Calculations with PET-MAD-S 1.6 in UPET give the outward shift of the neighbours, defect formation energy and maximum shift of a host atom listed below for 11 point defects in crystals that contain sulfur.

| crystal | crystal structure | defect | mean outward shift of neighbours (Å) | defect formation energy (eV) | max. shift of a host atom (Å) |
|---|---|---|---|---|---|
| Zn3CdSeS3 | P3m1 | Se-on-S antisite (next to 3 Cd and 1 Zn), +3% biaxial strain in the (0001) plane, cell of 32 atoms | 0.08 | 0.331 | 0.085 |
| TaAgS3 | Cmcm | Ta vacancy, cell of 29 atoms | 0.14 | 5.720 | 0.475 |
| WS2 | – | S vacancy, sheet, cell of 35 atoms | 0.02 | 1.742 | 0.086 |
| CdHgSeS | Pmm2 | S-on-Hg antisite, cell of 32 atoms | -0.09 | 1.970 | 1.062 |
| Hf2S | P6_3/mmc | Hf vacancy, cell of 23 atoms | 0.02 | 2.781 | 0.065 |
| Zr3HfSi4S4 | I4mm | Zr vacancy (site 2 of 2), cell of 23 atoms | -0.01 | 4.505 | 0.089 |
| Hf3Se2S4 | – | Se-on-S antisite (site 2 of 4), sheet, cell of 27 atoms | 0.01 | 0.457 | 0.022 |
| TaSn2SeS5 | – | Sn vacancy, sheet, cell of 35 atoms | 0.13 | 2.578 | 0.261 |
| PtSiS | P2_13 | Pt vacancy, cell of 23 atoms | 0.17 | 4.906 | 0.375 |
| NbWS4 | – | W-on-Nb antisite, sheet, cell of 36 atoms | -0.04 | 0.723 | 0.054 |
| Sn2SeS3 | Ima2 | S-on-Se antisite, cell of 24 atoms | -0.02 | -0.183 | 0.022 |

Crystals with a higher defect formation energy tend to have a larger maximum shift of a host atom as well. One exception concerns the Zr vacancy in Zr3HfSi4S4 and the S-on-Hg antisite in CdHgSeS. The defect formation energy is higher for the Zr vacancy in Zr3HfSi4S4 (4.505 eV) than for the S-on-Hg antisite in CdHgSeS (1.970 eV), while the maximum shift of a host atom of the Zr vacancy in Zr3HfSi4S4, at 0.089 Å, is smaller than that of the S-on-Hg antisite in CdHgSeS, at 1.062 Å. Only neutral defects are treated here, and the energies assume that atoms are exchanged with the pure elements.